For 14 crystals of space group Cm that contain tungsten, the table gives the formation energy and Young's modulus as calculated with PET-OMat-S. The calculations were run in UPET 0.3.1. The mean atomic mass follows from the formula of each crystal, so it is known before any calculation is run.

| crystal | formation energy (eV/atom) | Young's modulus (GPa) | mean atomic mass (u) |
|---|---|---|---|
| AlWN2 | -0.571 | 380.94 | 60 |
| W2PN3 | -0.192 | 387.60 | 73 |
| NbW2Si5Ge | -0.317 | 343.66 | 75 |
| VW4Si7Ge3 | -0.220 | 340.02 | 80 |
| Nb3W3C5 | -0.220 | 346.66 | 81 |
| Ta2CrW3C6 | -0.153 | 510.77 | 86 |
| ZrTa2W3C6 | -0.274 | 433.59 | 90 |
| W3Si4Ge2 | -0.172 | 348.80 | 90 |
| CrRh10W | -0.105 | 293.76 | 105 |
| Al6Pt6W | -0.635 | 150.79 | 117 |
| TaNb5W6 | -0.034 | 178.74 | 146 |
| Ta2W2Mo | -0.087 | 221.32 | 165 |
| NiPt3W | -0.276 | 258.24 | 166 |
| Ta5NbW6 | -0.064 | 193.36 | 175 |

In this table, a higher mean atomic mass mostly goes along with a lower Young's modulus. One exception is ZrTa2W3C6 compared with NbW2Si5Ge: its mean atomic mass is higher, 90 u against 75 u, but its Young's modulus of 433.59 GPa is higher than the 343.66 GPa of NbW2Si5Ge. Of the crystals in the table, Ta2CrW3C6 has the highest Young's modulus, at 510.77 GPa, and Al6Pt6W has the lowest, at 150.79 GPa. Among the crystals, 3 contain carbon. Their mean Young's modulus is 430.34 GPa, compared with 281.57 GPa for the remaining ones.